Here we list minimum direct gap and surface energy for 17 films with (11-20) faces that contain phosphorus. The calculations used PBEsol and were run in Quantum ESPRESSO.

```
crystal             crystal structure   film  minimum direct gap (eV)  surface energy (J/m²)
ZnGaPS(11-20)                     R3m  7.6 Å                    2.236                  0.695
In5SbP4(11-20)                    R3m  4.2 Å                    1.764                  0.475
Ga3AsP2(11-20)                   P3m1  3.9 Å                    1.899                  0.638
Al3Ga2As3P2(11-20)                R3m  4.0 Å                    1.989                  0.671
GaP(11-20)                   wurtzite  3.8 Å                    1.952                  0.667
GaBP2(11-20)                      R3m  7.1 Å                    1.034                  0.768
Ga2AsP(11-20)                    P3m1  9.8 Å                    1.499                  0.666
In3SbP2(11-20)                   P3m1  8.6 Å                    0.994                  0.490
Ga2PN(11-20)                     P3m1  5.3 Å                    1.289                  0.685
GaIn4As2P3(11-20)                 R3m  8.3 Å                    1.159                  0.577
Ga3SbP2(11-20)                   P3m1  8.0 Å                    1.204                  0.602
Al2GaInP4(11-20)                 P3m1  5.9 Å                    1.165                  0.816
Al5As2P3(11-20)                   R3m  3.9 Å                    2.156                  0.737
ZnIn4P4S(11-20)                   R3m  4.1 Å                    1.774                  0.520
In2SbP(11-20)                    P3m1  6.6 Å                    1.029                  0.443
CaCuP(11-20)                 P6_3/mmc  6.0 Å                    0.503                  1.319
In5As3P2(11-20)                   R3m  8.5 Å                    0.989                  0.574
```

The largest minimum direct gap belongs to ZnGaPS(11-20) (2.236 eV). The smallest minimum direct gap belongs to CaCuP(11-20) (0.503 eV). The surface energy does not follow the minimum direct gap in any clear way in these data.